# Overview of the calculated surface energy, band gap and mean nearest-neighbour distance of films that contain bromine

For 8 films that contain bromine, the surface energy, band gap and mean nearest-neighbour distance were calculated with PBEsol. The calculations were performed with GPAW, and the results are collected in the table.

\begin{tabular}{lrrrrr}
\hline
crystal & crystal structure & film & surface energy (J/m²) & band gap (eV) & mean nearest-neighbour distance (Å) \\
\hline
BaBr2(001) & Pnma & 14.8 Å & 0.234 & 4.35 & 3.20 \\
LiBr(10-10) & wurtzite & 10.7 Å & 0.185 & 4.87 & 2.47 \\
CsPbBr3(010) & Pnma & 9.1 Å & 0.176 & 3.15 & 2.96 \\
NaBr(001) & rock salt & 14.8 Å & 0.144 & 4.19 & 2.94 \\
CsAuBr3(100) & I4/mmm & 11.5 Å & 0.140 & 0.73 & 2.73 \\
Cs3I2Br(100) & Cmmm & 9.4 Å & 0.129 & 3.28 & 3.76 \\
Cs2PtBr6(110) & Fm-3m & 15.0 Å & 0.106 & 1.26 & 2.74 \\
CsBrF(110) & I4/mmm & 9.1 Å & 0.086 & 2.65 & 2.57 \\
\hline
\end{tabular}

The band gap ranges from 0.73 eV for CsAuBr3(100) to 4.87 eV for LiBr(10-10). In general, a larger band gap is accompanied by a higher surface energy. This trend is not followed by CsBrF(110) and CsAuBr3(100). For CsBrF(110), the band gap is 2.65 eV and the surface energy is 0.086 J/m², while for CsAuBr3(100) they are 0.73 eV and 0.140 J/m². Thus the band gap of CsBrF(110) is larger, but its surface energy is lower.